The table lists the change in volume per atom, distance to the site's neighbours and maximum gap near the Fermi level of 19 antimony-doped crystals. All values were calculated with r2SCAN in the unnamed code.

```
crystal       crystal structure                      defect  change in volume (%)  mean distance to neighbours (Å)  max. gap near the Fermi level (eV)
GeBi2O5                  Cmc2_1  Sb-doped, cell of 32 atoms                  3.25                             1.98                                 1.3
SiO2                      I-42d  Sb-doped, cell of 48 atoms                  2.40                             1.98                                 2.9
Ta2O5                      C2/c  Sb-doped, cell of 28 atoms                 -0.42                             1.99                                 3.5
BiFeO3                      R3c  Sb-doped, cell of 40 atoms                  2.39                             2.00                                 1.5
ZnSnO3                      R3c  Sb-doped, cell of 40 atoms                  0.99                             2.04                                 1.7
SiGeSnN4                 P2_1/m  Sb-doped, cell of 28 atoms                  1.14                             2.05                                 1.7
MnSiN2                   Pna2_1  Sb-doped, cell of 32 atoms                  3.75                             2.07                                 0.9
LiGe2N3                  Cmc2_1  Sb-doped, cell of 36 atoms                  2.73                             2.08                                 2.0
Ca2SnO4                    Pbam  Sb-doped, cell of 28 atoms                  1.09                             2.13                                 2.9
GaN                    wurtzite  Sb-doped, cell of 36 atoms                  2.99                             2.25                                 1.3
Hf3N4                     I-43d  Sb-doped, cell of 28 atoms                  1.80                             2.39                                 0.4
AlGa3P4                   P-4m2  Sb-doped, cell of 32 atoms                  2.27                             2.55                                 1.6
Si5Ge4Sn                   Imm2  Sb-doped, cell of 50 atoms                  0.79                             2.63                                 0.3
HgZnTe2                   I-42d  Sb-doped, cell of 32 atoms                 -0.30                             2.66                                 0.5
Si3Ge5Sn2                  Imm2  Sb-doped, cell of 30 atoms                  3.04                             2.67                                 0.4
ZnS                      P6_3mc  Sb-doped, cell of 36 atoms                  3.11                             2.76                                 0.9
Mg2Cd3Te3Se2                 Cm  Sb-doped, cell of 30 atoms                 -0.18                             2.78                                 1.2
GaCuHg2Se4                I-42m  Sb-doped, cell of 32 atoms                  1.94                             2.81                                 0.3
CdSe                   wurtzite  Sb-doped, cell of 36 atoms                  1.70                             2.86                                 0.9
```

Sorting these crystals by change in volume per atom gives no clear pattern in the distance to the site's neighbours. No crystal in the table has a change in volume per atom above that of Sb-doped MnSiN2, which is 3.75 %. None has a change in volume per atom below that of Sb-doped Ta2O5, which is -0.42 %.